Table of longitudinal speed of sound and minimum direct gap for crystals that contain aluminium

My calculations with PBE in VASP gave the longitudinal speed of sound and minimum direct gap of the 9 crystals that contain aluminium shown in the table.

```
crystal             structure  longitudinal speed of sound (km/s)  minimum direct gap (eV)
AlGaIn2N4               P-42m                               6.493                    0.678
AlCuAsBr           I2_12_12_1                               3.359                    1.193
InAlSb2                   R3m                               3.903                    0.184
Al2InN3                  Immm                               8.157                    2.395
ScAl2InO6                  R3                               7.755                    3.470
AlGaSbP                    Pm                               5.014                    0.219
AlGa2N3                 P-3m1                               8.331                    2.388
AlSbO3       cubic perovskite                               7.434                    1.151
Al2Ga2Sb3As               R3m                               4.440                    0.162
```

- The longitudinal speed of sound ranges from 3.359 km/s for AlCuAsBr to 8.331 km/s for AlGa2N3.
- When I compared the longitudinal speed of sound with the minimum direct gap, a higher longitudinal speed of sound was most of the time linked to a larger minimum direct gap.
- An example that breaks the pattern is AlGaSbP compared with AlCuAsBr. Its longitudinal speed of sound (5.014 km/s) is higher than that of AlCuAsBr (3.359 km/s), and still its minimum direct gap (0.219 eV) is smaller than the 1.193 eV of AlCuAsBr.
- A further exception in my data is AlGa2N3 compared with ScAl2InO6. Although the longitudinal speed of sound of AlGa2N3 is higher (8.331 km/s, against 7.755 km/s for ScAl2InO6), its minimum direct gap is smaller, at 2.388 eV compared with 3.470 eV.
- Averaged over the 3 crystals that contain nitrogen, the longitudinal speed of sound is 7.660 km/s. For the remaining crystals the average is 5.317 km/s.